# Calculated ionisation energy, surface energy and mean nearest-neighbour distance of films with (010) faces

For 12 films with (010) faces, the ionisation energy, surface energy and mean nearest-neighbour distance were calculated with PBEsol using VASP. The results are tabulated below.

```
crystal          crystal structure    film  ionisation energy (eV)  surface energy (J/m²)  mean nearest-neighbour distance (Å)
NbGaO4(010)                   Cmmm   6.7 Å                     7.3                    0.2                                1.924
Al2PN(010)                      Cm  15.6 Å                     5.5                    1.0                                1.993
Al3GaSb3P(010)                  Cm   8.5 Å                     5.0                    0.6                                2.505
Ge2BiSbTe5(010)                 Cm   6.1 Å                     4.5                    0.2                                2.760
GaIn3P4(010)                    Cm  10.2 Å                     5.3                    0.6                                2.436
MgZn2CdS4(010)                  Cm   5.9 Å                     6.2                    0.5                                2.319
AlGa3InAs5(010)               Imm2   8.1 Å                     4.9                    0.7                                2.459
GaIn2SbAs2(010)               Imm2   6.4 Å                     4.5                    0.6                                2.564
MgZn3O4(010)                    Cm   6.5 Å                     5.9                    1.1                                1.905
SnS(010)                      Pnma   4.0 Å                     5.2                    0.3                                2.553
CdAs(010)                     Pbca   7.8 Å                     4.6                    0.5                                2.554
AlGaAsP(010)                Pmc2_1   6.8 Å                     5.2                    0.6                                2.373
```

The ionisation energy mostly fell as the mean nearest-neighbour distance rose across the table. Against this, SnS(010) had a larger mean nearest-neighbour distance than AlGa3InAs5(010) (2.553 Å and 2.459 Å), while its ionisation energy was higher (5.2 eV and 4.9 eV). Averaged over the 3 crystals that contain antimony, the ionisation energy was 4.7 eV, against 5.6 eV for the rest.